This table contains 7 crystals with the antifluorite structure together with their elastic constant C11 and electronic permittivity, each calculated with PBE as implemented in VASP 6.6.1.

<table>
<tr><th>crystal</th><th>C11 (GPa)</th><th>electronic relative permittivity</th></tr>
<tr><td>Li2O</td><td>204.1</td><td>2.924</td></tr>
<tr><td>Na2O</td><td>102.6</td><td>3.244</td></tr>
<tr><td>Li2S</td><td>84.1</td><td>3.888</td></tr>
<tr><td>Na2S</td><td>53.7</td><td>3.485</td></tr>
<tr><td>K2S</td><td>34.2</td><td>3.100</td></tr>
<tr><td>Rb2S</td><td>29.2</td><td>3.183</td></tr>
<tr><td>Cs2S</td><td>25.3</td><td>3.462</td></tr>
</table>

With 3.888, the electronic permittivity of Li2S is the highest in the set. With 2.924, that of Li2O is the lowest. Within this table, the electronic permittivity cannot be inferred from the elastic constant C11. The two show no clear trend. In the series Li2S 3.888, Na2S 3.485, K2S 3.100, Rb2S 3.183, Cs2S 3.462, one element is replaced by the next member down its group, and the electronic permittivity does not change monotonically.